The net spin moment per atom and density of states near the Fermi level of crystals that contain manganese

For this report I calculated the net spin moment per atom and density of states near the Fermi level of 9 crystals that contain manganese with PBE, using SIESTA, and the results are collected in the table. The crystal structures used here had already been relaxed with PBEsol. The mean atomic mass follows from the formula of each crystal and was not obtained from the calculations.

```
crystal            net moment per atom (μB)  mean atomic mass (u)  DOS within 0.2 eV of the Fermi level (states/eV per atom)
MnO2 (rutile)                         0.000                    29                                                        0.2
NbMnP2 (P-3m1)                        0.454                    52                                                        0.5
MnSi (P2_13)                          0.480                    42                                                        0.6
BaMn2As2 (I4/mmm)                     0.756                    79                                                        0.7
MnCuTeSe (R3m)                        1.007                    81                                                        0.2
MnCoNi6 (P4/mmm)                      1.117                    58                                                        1.1
MnGa (P2_13)                          1.117                    62                                                        0.9
Mn2O3 (R-3c)                          1.273                    32                                                        0.6
MnFeCo6 (P4/mmm)                      1.442                    58                                                        1.4
```

When I compared the net spin moment per atom with the density of states near the Fermi level, a larger net spin moment per atom was most of the time linked to a higher density of states near the Fermi level. An example that breaks the pattern is MnCuTeSe compared with MnSi. Its net spin moment per atom (1.007 μB) is larger than that of MnSi (0.480 μB), and still its density of states near the Fermi level (0.2 states/eV per atom) is lower than the 0.6 states/eV per atom of MnSi.